The table lists 9 films that contain aluminium with their ionisation energy, band gap and electron affinity, calculated with HSE06 in VASP. The geometries come from an earlier relaxation with PBEsol.

```
crystal           crystal structure    film  ionisation energy (eV)  band gap (eV)  electron affinity (eV)
AlGaInSb3(11-20)               P3m1   6.7 Å                   5.094          0.553                     4.5
Al3As2P(100)                  I-4m2   5.9 Å                   5.884          0.912                     5.0
ScAlN2(10-10)                  R-3m   4.4 Å                   3.947          1.091                     2.9
Al2PN(11-20)                    R3m   8.6 Å                   5.441          1.433                     4.0
Al2GaAs3(100)                  Imm2   8.0 Å                   5.698          1.783                     3.9
Al2SbAs(11-20)                  R3m   4.2 Å                   5.828          2.336                     3.5
AlAs(11-20)                wurtzite   8.0 Å                   5.978          2.350                     3.6
AlNO4(100)                     P2_1  11.6 Å                   8.693          3.796                     4.9
Al2S3(10-10)                   R-3c   5.2 Å                   7.367          3.969                     3.4
```

The ionisation energy and the band gap tend to rise together: a higher ionisation energy usually means a larger band gap. For Al3As2P(100) and Al2PN(11-20), the ionisation energy is 5.884 eV and 5.441 eV, and the band gap is 0.912 eV and 1.433 eV. Here the crystal with the higher ionisation energy has the smaller band gap, against the tendency.